# Sheets that contain vanadium: calculated layer spacing and mean nearest-neighbour distance

Using PBE+D3(BJ) in GPAW, we computed the layer spacing and mean nearest-neighbour distance of 12 sheets that contain vanadium. The table summarizes what came out.

| crystal | form | layer spacing (Å) | mean nearest-neighbour distance (Å) |
|---|---|---|---|
| VTe2 | 2 layers | 6.486 | 2.6743 |
| Zr2HfVSe8 | 2 layers | 6.012 | 2.5927 |
| VTeSe | 2 layers | 6.263 | 2.5460 |
| VAsBr | parallel, As over Br | 6.736 | 2.5137 |
| VSn2Se3S3 | 2 layers | 5.746 | 2.5135 |
| VBiSe2S2 | 2 layers | 5.534 | 2.4575 |
| ScVAs2Cl2 | 2 layers | 6.861 | 2.4566 |
| LuVAs2Cl2 | 2 layers | 6.251 | 2.4526 |
| VPBr | 2 layers | 5.795 | 2.4304 |
| VReTeS3 | 2 layers | 6.304 | 2.4047 |
| TaV2AsS6 | 2 layers | 6.819 | 2.2636 |
| V2WMoO10 | 2 layers | 4.491 | 1.7212 |

The mean nearest-neighbour distance spans a range from 1.7212 Å for V2WMoO10 up to 2.6743 Å for VTe2. No clear trend links layer spacing to mean nearest-neighbour distance in this set of crystals.